I ran PBE+U calculations in VASP 6.6.1 on 6 crystals of space group C2 that contain oxygen to get their net spin moment per atom, band gap on the k-point mesh and formation energy. The table gives the results. Zero stands for any gap under 0.1 eV.

```
crystal       net moment per atom (μB)  gap on the k-point mesh (eV)  formation energy (eV/atom)
Li3Mn2Ni5O12                       0.6                           0.3                       -1.54
VCrCo2O6                           0.0                           1.0                       -1.89
Mg4V6O13                           0.0                           1.1                       -2.52
Sr4Cr6TeO16                        0.0                           1.2                       -2.27
Li5VSi2O8                          0.1                           2.5                       -2.76
LiScV2O7                           0.0                           3.0                       -2.78
```

As a rule, a higher formation energy goes with a smaller band gap on the k-point mesh in this table. An exception I find is Sr4Cr6TeO16, whose formation energy (-2.27 eV/atom) is higher than that of Mg4V6O13 (-2.52 eV/atom) while its band gap on the k-point mesh (1.2 eV) is larger than that of Mg4V6O13 (1.1 eV). The formation energy ranges from -2.78 eV/atom for LiScV2O7 to -1.54 eV/atom for Li3Mn2Ni5O12. Keep in mind that calculations of this kind do not establish that the crystals can be made. Some exist only on paper.